# Sheets that contain iodine: layer spacing, energy above the bulk and mean nearest-neighbour distance

All layer spacing, energy above the bulk and mean nearest-neighbour distance values in the following table come from MACE-MPA-0+D3(BJ) calculations in MACE. The table covers 8 sheets that contain iodine.

| crystal | form | layer spacing (Å) | energy above the bulk (J/m²) | mean nearest-neighbour distance (Å) |
|---|---|---|---|---|
| NiI2 | 3 layers | 6.5069 | 0.335 | 2.70 |
| HgI2 | 5 layers | 6.1691 | 0.203 | 2.85 |
| AgI | 2 layers | 6.4296 | 0.264 | 2.90 |
| SnPbI6 | 2 layers | 6.6594 | 0.201 | 2.94 |
| CdGeI4 | 3 layers | 6.8725 | 0.214 | 2.99 |
| CdI2 | 3 layers | 6.7611 | 0.234 | 3.00 |
| CdPbI4 | 2 layers | 6.7951 | 0.205 | 3.07 |
| BiI3 | 3 layers | 6.8203 | 0.212 | 3.09 |

On the whole, mean nearest-neighbour distance rises with layer spacing in this table, though not in every case. There are exceptions, such as CdGeI4 and CdPbI4: CdGeI4 has the larger layer spacing (6.8725 Å against 6.7951 Å), yet its mean nearest-neighbour distance is smaller (2.99 Å against 3.07 Å). The largest mean nearest-neighbour distance in the table belongs to BiI3 (3.09 Å), the smallest to NiI2 (2.70 Å).